Computed density of states near the Fermi level and work function for films with (100) faces

Calculated values of the density of states near the Fermi level and work function for 9 films with (100) faces are summarized below. The calculations used rev-vdW-DF2 as implemented in CP2K 2026.2. Prior to these calculations, the structures were relaxed with r2SCAN.

| crystal | crystal structure | film | DOS within 0.2 eV of the Fermi level (states/eV per atom) | work function (eV) |
|---|---|---|---|---|
| Ag2Mo3(100) | C2/m | 13.6 Å | 0.70 | 4.4 |
| Rh2Ru5(100) | C2/m | 13.2 Å | 1.22 | 5.0 |
| Cu2Pt(100) | I4/mmm | 6.9 Å | 0.51 | 4.9 |
| RhW(100) | Pmma | 13.2 Å | 0.75 | 5.1 |
| TiTaSi2Ge2(100) | C2 | 6.4 Å | 0.54 | 4.5 |
| Al4CuRu(100) | I422 | 5.9 Å | 0.63 | 4.3 |
| LaPd2Sb2(100) | P4/nmm | 9.3 Å | 0.55 | 4.3 |
| BaMgSi(100) | P4/nmm | 9.2 Å | 0.26 | 2.8 |
| AgAu2Pt3(100) | C2 | 7.0 Å | 0.86 | 5.8 |

Crystals with a larger work function tend to have a higher density of states near the Fermi level as well, although the trend is not strict. An example that departs from the trend is Cu2Pt(100). Its work function of 4.9 eV lies above the 4.3 eV of Al4CuRu(100), yet its density of states near the Fermi level is lower: 0.51 states/eV per atom against 0.63 states/eV per atom. Among these crystals, Rh2Ru5(100) has the highest density of states near the Fermi level, 1.22 states/eV per atom, and BaMgSi(100) the lowest, 0.26 states/eV per atom. The work function hardly distinguishes Rh2Ru5(100) from RhW(100), with 5.0 eV and 5.1 eV. Their densities of states near the Fermi level, however, are 1.22 states/eV per atom and 0.75 states/eV per atom.